Minimum direct gaps across crystals of space group R3m that contain nitrogen

Below are minimum direct gaps of 7 crystals of space group R3m that contain nitrogen. None of the values is measured. They were computed in VASP with r2SCAN. The geometries are PBE-relaxed. Mean atomic mass is derived from the formula. It is not an output of the calculations.

| crystal | minimum direct gap (eV) | mean atomic mass (u) |
|---|---|---|
| YSc2InN4 | 2.0 | 43.71 |
| Y3Sc2Al2N7 | 1.3 | 36.33 |
| LuSc3AlN5 | 1.7 | 40.69 |
| GaInN2 | 0.4 | 53.14 |
| YScGa2N4 | 1.6 | 41.17 |
| ScGaN2 | 2.5 | 35.67 |
| AlIn3N4 | 0.4 | 53.43 |

Of the crystals listed, 3 contain indium. On average, their minimum direct gap is 0.9 eV. For the others it is 1.8 eV. The minimum direct gap and the mean atomic mass tend to move in opposite directions. Crystals with a larger minimum direct gap mostly have a lower mean atomic mass. Compare YSc2InN4 with Y3Sc2Al2N7. The minimum direct gap of YSc2InN4 is larger, at 2.0 eV against 1.3 eV. The mean atomic mass of YSc2InN4 is higher, at 43.71 u against 36.33 u. This breaks the trend.